## Drude plasma energy, c-axis product of resistivity and mean free path and density of states near the Fermi level of crystals of space group I4/mmm

This page collects the calculated Drude plasma energy, c-axis product of resistivity and mean free path and density of states near the Fermi level of 8 crystals of space group I4/mmm, obtained with PBEsol in VASP.

```
crystal   Drude plasma energy (eV)  c-axis product of resistivity and mean free path (×10⁻¹⁶ Ω m²)  DOS within 0.2 eV of the Fermi level (states/eV per atom)
Cu3Ag                          8.8                                                            7.08                                                      0.288
AgAu3                          8.2                                                            8.97                                                      0.273
Al3Ni                          7.3                                                            7.62                                                      0.494
Cu3Si                          7.1                                                           10.36                                                      0.239
Co4Pd                          6.4                                                           10.08                                                      1.083
LaAu2B2                        4.7                                                           12.62                                                      0.315
LuFe2Si2                       4.1                                                            7.87                                                      0.906
MgPd3                          3.7                                                           22.02                                                      0.684
```

Crystals with a higher Drude plasma energy mostly have a smaller c-axis product of resistivity and mean free path. Compare Cu3Si and LuFe2Si2: the Drude plasma energy of Cu3Si is higher (7.1 eV against 4.1 eV), but its c-axis product of resistivity and mean free path is larger (10.36 ×10⁻¹⁶ Ω m² against 7.87 ×10⁻¹⁶ Ω m²).